For 11 crystals of space group P-3m1, the formation energy, density and volume per atom were calculated in VASP at the LAK level and are listed in the table.

```json
[
  {"crystal": "Al2PbC2", "formation energy (eV/atom)": 0.33, "density (g/cm³)": 6.487, "volume per atom (Å³)": 14.600},
  {"crystal": "TaMoC2", "formation energy (eV/atom)": -0.06, "density (g/cm³)": 10.987, "volume per atom (Å³)": 11.370},
  {"crystal": "VMoC2", "formation energy (eV/atom)": -0.08, "density (g/cm³)": 6.986, "volume per atom (Å³)": 10.157},
  {"crystal": "HfW2C3", "formation energy (eV/atom)": -0.18, "density (g/cm³)": 14.545, "volume per atom (Å³)": 11.078},
  {"crystal": "Mg3Sb2", "formation energy (eV/atom)": -0.32, "density (g/cm³)": 3.913, "volume per atom (Å³)": 26.858},
  {"crystal": "TaMo3N4", "formation energy (eV/atom)": -0.54, "density (g/cm³)": 10.377, "volume per atom (Å³)": 10.498},
  {"crystal": "K3NaSe2O8", "formation energy (eV/atom)": -1.62, "density (g/cm³)": 3.265, "volume per atom (Å³)": 15.486},
  {"crystal": "K3NaTe2O8", "formation energy (eV/atom)": -1.62, "density (g/cm³)": 3.642, "volume per atom (Å³)": 17.049},
  {"crystal": "K3NaS2O8", "formation energy (eV/atom)": -2.12, "density (g/cm³)": 2.802, "volume per atom (Å³)": 14.069},
  {"crystal": "Cs2NaCl3", "formation energy (eV/atom)": -2.20, "density (g/cm³)": 3.202, "volume per atom (Å³)": 34.151},
  {"crystal": "Ba3SeO2", "formation energy (eV/atom)": -2.53, "density (g/cm³)": 5.462, "volume per atom (Å³)": 26.496}
]
```

The formation energy and the density tend to rise together: where the formation energy is higher, the density is usually higher. An exception appears with Al2PbC2, whose formation energy of 0.33 eV/atom exceeds that of HfW2C3 (-0.18 eV/atom). Its density, 6.487 g/cm³, is nevertheless lower than that of HfW2C3, 14.545 g/cm³. K3NaSe2O8 and Ba3SeO2 form a further exception. K3NaSe2O8's formation energy is higher, at -1.62 eV/atom against -2.53 eV/atom, and still its density is lower: 3.265 g/cm³ against 5.462 g/cm³ for Ba3SeO2. Among the 4 crystals that contain carbon, the formation energy averages 0.00 eV/atom. The other crystals average -1.56 eV/atom. These calculations say nothing about whether each crystal can be made. Some of them have never been more than hypothetical.